Crystals that contain nitrogen compared by density, volume per atom and formation energy

The table lists the density, volume per atom and formation energy of 10 crystals that contain nitrogen, which we calculate with PBEsol in VASP.

```
crystal,density (g/cm³),volume per atom (Å³),formation energy (eV/atom)
YScIn2N4 (P4/mmm),6.822,12.8,-0.8589
Al3In2Sb2N3 (Cm),5.370,18.4,-0.1933
CaHfN2 (I4_1/amd),8.121,12.6,-1.6575
YAl3In2N6 (P3m1),6.246,10.7,-0.7900
Ti2Nb2VN5 (I4mm),6.894,9.7,-1.4925
Nb4AlN3 (P6_3/mmc),7.478,12.2,-1.0176
YSc3InN5 (I4mm),5.574,12.2,-1.5360
Al2Ga5As6N (Cm),4.909,20.9,-0.2774
ScAl2In3N6 (P3m1),5.377,13.6,-0.7113
HfNb2V2N5 (I4mm),8.871,10.0,-1.3342
```

Of all crystals listed, HfNb2V2N5 shows the highest density, at 8.871 g/cm³, while Al2Ga5As6N shows the lowest, at 4.909 g/cm³. A higher density largely goes together with a lower formation energy, though not for every pair of crystals. Nb4AlN3 departs from this trend: its density is higher than that of YSc3InN5 (7.478 g/cm³ against 5.574 g/cm³), yet its formation energy is higher (-1.0176 eV/atom against -1.5360 eV/atom). The mean density is 7.748 g/cm³ among the 3 crystals that contain niobium and 6.060 g/cm³ among the others. Although the density of YScIn2N4 (6.822 g/cm³) is close to that of Ti2Nb2VN5 (6.894 g/cm³), the two differ clearly in formation energy, with -0.8589 eV/atom and -1.4925 eV/atom.